I calculated the maximum atomic spin moment, change in volume per atom and substitution energy of 9 gallium-doped crystals with r2SCAN, using the unnamed code, and the table lists the results.

```json
[
  {"crystal": "Cs2PdC2", "crystal structure": "P-3m1", "defect": "Ga-doped, cell of 30 atoms", "max. spin moment of an atom (μB)": 0.27, "change in volume (%)": 4.29, "substitution energy (eV)": 2.8},
  {"crystal": "Ge2SnO6", "crystal structure": "C2/c", "defect": "Ga-doped, cell of 36 atoms", "max. spin moment of an atom (μB)": 0.25, "change in volume (%)": -0.86, "substitution energy (eV)": 1.9},
  {"crystal": "PbO2", "crystal structure": "Pa-3", "defect": "Ga-doped, cell of 24 atoms", "max. spin moment of an atom (μB)": 0.15, "change in volume (%)": -3.28, "substitution energy (eV)": -0.2},
  {"crystal": "MnPt3", "crystal structure": "Cu3Au type", "defect": "Ga-doped, cell of 32 atoms", "max. spin moment of an atom (μB)": 4.13, "change in volume (%)": 0.06, "substitution energy (eV)": 0.3},
  {"crystal": "YScSi2O7", "crystal structure": "C2", "defect": "Ga-doped, cell of 33 atoms", "max. spin moment of an atom (μB)": 0.61, "change in volume (%)": 2.17, "substitution energy (eV)": 5.9},
  {"crystal": "ZrSiO4", "crystal structure": "I4_1/a", "defect": "Ga-doped, cell of 60 atoms", "max. spin moment of an atom (μB)": 0.08, "change in volume (%)": 1.05, "substitution energy (eV)": 5.1},
  {"crystal": "MnCo2Ge", "crystal structure": "Heusler", "defect": "Ga-doped, cell of 32 atoms", "max. spin moment of an atom (μB)": 3.22, "change in volume (%)": -0.11, "substitution energy (eV)": 0.1},
  {"crystal": "ZnCN2", "crystal structure": "I-42d", "defect": "Ga-doped, cell of 32 atoms", "max. spin moment of an atom (μB)": 0.61, "change in volume (%)": 0.57, "substitution energy (eV)": 3.7},
  {"crystal": "MnCo2Si", "crystal structure": "Heusler", "defect": "Ga-doped, cell of 32 atoms", "max. spin moment of an atom (μB)": 3.15, "change in volume (%)": 0.51, "substitution energy (eV)": 0.9}
]
```

I see a general tendency for the change in volume per atom to be larger in crystals whose substitution energy is higher. Ga-doped Ge2SnO6 has a higher substitution energy than Ga-doped MnPt3 (1.9 eV against 0.3 eV), yet its change in volume per atom is smaller: -0.86 % against 0.06 %. The change in volume per atom ranges from -3.28 % for Ga-doped PbO2 to 4.29 % for Ga-doped Cs2PdC2.

All defects here are neutral. Their energies refer to atoms exchanged with the pure elements.